Calculated effective hole mass and minimum direct gap of crystals of space group Imm2

For 7 crystals of space group Imm2 I ran PW91 calculations in GPAW 26.7.0. The table shows the resulting effective hole mass and minimum direct gap. For the structures I used PBEsol relaxations done in advance, with a different method from the one used here. The average atomic mass is fixed by the formula, so it doesn't depend on the calculations.

```json
[
  {"crystal": "AlGa2N3", "hole mass (mₑ)": 0.5, "mean atomic mass (u)": 34.7, "minimum direct gap (eV)": 2.588},
  {"crystal": "AlGaInAs3", "hole mass (mₑ)": 0.1, "mean atomic mass (u)": 72.7, "minimum direct gap (eV)": 0.501},
  {"crystal": "AlGaInP3", "hole mass (mₑ)": 0.2, "mean atomic mass (u)": 50.7, "minimum direct gap (eV)": 1.512},
  {"crystal": "Sc2AlN3", "hole mass (mₑ)": 2.1, "mean atomic mass (u)": 26.5, "minimum direct gap (eV)": 2.531},
  {"crystal": "AlIn2N3", "hole mass (mₑ)": 0.2, "mean atomic mass (u)": 49.8, "minimum direct gap (eV)": 0.591},
  {"crystal": "MgZrAl2O6", "hole mass (mₑ)": 1.3, "mean atomic mass (u)": 26.5, "minimum direct gap (eV)": 3.617},
  {"crystal": "ZnCd2Te3", "hole mass (mₑ)": 0.2, "mean atomic mass (u)": 112.2, "minimum direct gap (eV)": 0.828}
]
```

Of all the entries, MgZrAl2O6 comes out with the largest minimum direct gap (3.617 eV), while the smallest minimum direct gap belongs to AlGaInAs3 (0.501 eV). In general, the effective hole mass and the minimum direct gap go up together here. Where the effective hole mass is larger, the minimum direct gap tends to be larger too.

One case that doesn't fit is Sc2AlN3 compared with AlGa2N3. The effective hole mass of Sc2AlN3 is 2.1 mₑ and that of AlGa2N3 is 0.5 mₑ, but the minimum direct gap of Sc2AlN3 (2.531 eV) is smaller than the 2.588 eV of AlGa2N3. Taking only the 3 crystals that contain indium, the average minimum direct gap is 0.868 eV. The remaining crystals average 2.391 eV.